The table below lists the minimum direct gap and electron affinity of 7 films that contain potassium. All values were calculated with HSE06 in VASP. Before these calculations, the structures were relaxed with PBEsol.

```
crystal	crystal structure	film	minimum direct gap (eV)	electron affinity (eV)
KNaLi2Te2(110)	Pmma	7.0 Å	2.50	2.4
KAuCl2(001)	–	12 Å, Au at the surface	2.80	5.5
KSbO2(001)	C2/c	9.2 Å	3.03	2.2
KMg3In2Bi3(100)	–	7 Å, In at the surface	0.50	4.2
KSn2AsBr2(11-20)	P-6m2	8.3 Å	1.03	3.3
KF(001)	rock salt	10.6 Å	6.72	0.8
KLuF4(11-20)	R-3m	7.8 Å	8.29	1.0
```

Crystals with a larger minimum direct gap generally had a smaller electron affinity. This did not hold for KAuCl2(001) and KSn2AsBr2(11-20). The minimum direct gap of KAuCl2(001), 2.80 eV, exceeded that of KSn2AsBr2(11-20), 1.03 eV, but the electron affinity of KAuCl2(001) was larger, at 5.5 eV against 3.3 eV. The minimum direct gap ranged from 0.50 eV for KMg3In2Bi3(100) to 8.29 eV for KLuF4(11-20).